The table lists density and formation energy for 13 crystals of space group P4/mmm that contain oxygen, calculated with MACE-MPA-0 in MACE. Calculations like these leave open whether every crystal can be made, and a few of them exist only on paper.

| crystal | density (g/cm³) | formation energy (eV/atom) |
|---|---|---|
| Mg2AgH3O | 3.57 | −0.5717 |
| KYZr2O6 | 4.74 | −3.1690 |
| Mg2HfTiO6 | 4.90 | −2.6956 |
| Sr2TlAgO4 | 5.81 | −1.5531 |
| SrAsNO2 | 5.82 | −1.1836 |
| Ba2LaNbO6 | 5.83 | −2.9379 |
| Ca2TaRuO6 | 5.96 | −2.5012 |
| BaZnCd2O4 | 6.54 | −1.2280 |
| ZnCdO2 | 7.22 | −1.1951 |
| SnPbSO2 | 7.26 | −0.9556 |
| TiPbTeO2 | 7.26 | −1.2881 |
| GdBi2BrO4 | 8.25 | −2.1413 |
| ZrSn2Pb3O9 | 8.47 | −1.8491 |

Knowing the density of a crystal in this table tells little about its formation energy.